Calculated band gap, electron affinity and ionisation energy of films that contain selenium

For 8 films that contain selenium, the band gap, electron affinity and ionisation energy have been calculated with TASK, using VASP. The results are collected in the table below. Before the present calculations, HSE06 had been used to relax the crystal structures.

```
crystal           crystal structure    film  band gap (eV)  electron affinity (eV)  ionisation energy (eV)
Cd4HgTe4Se(100)                Imm2   9.1 Å            2.1                    3.43                   5.563
SrAlGaSe4(100)               P4/nbm  11.5 Å            3.2                    3.27                   6.431
CuBSe2(110)                   I-42d   3.7 Å            2.4                    3.20                   5.637
ZnAlAsSe(11-20)                 R3m   8.0 Å            2.9                    3.03                   5.953
MgSn2Pb2Se5(010)               Imm2  12.0 Å            1.6                    2.68                   4.244
AlCdAsSe(11-20)                 R3m   4.1 Å            3.5                    2.56                   6.033
MgSnPbSe3(11-20)               P3m1   8.3 Å            2.5                    2.46                   4.912
Mg2CdSe3(010)                    Cc   6.3 Å            3.8                    2.43                   6.216
```

- At the upper end of the range, SrAlGaSe4(100) reaches an ionisation energy of 6.431 eV. At the lower end stands MgSn2Pb2Se5(010), with 4.244 eV.
- A higher ionisation energy is, for the most part, accompanied by a larger band gap.
- Cd4HgTe4Se(100) and MgSnPbSe3(11-20) form an exception: the higher ionisation energy belongs to Cd4HgTe4Se(100) (5.563 eV, compared with 4.912 eV), whereas its band gap (2.1 eV) is smaller than that of MgSnPbSe3(11-20) (2.5 eV).
- Averaged over the 3 crystals that contain aluminium, the ionisation energy is 6.139 eV. For the remaining crystals the mean is 5.314 eV.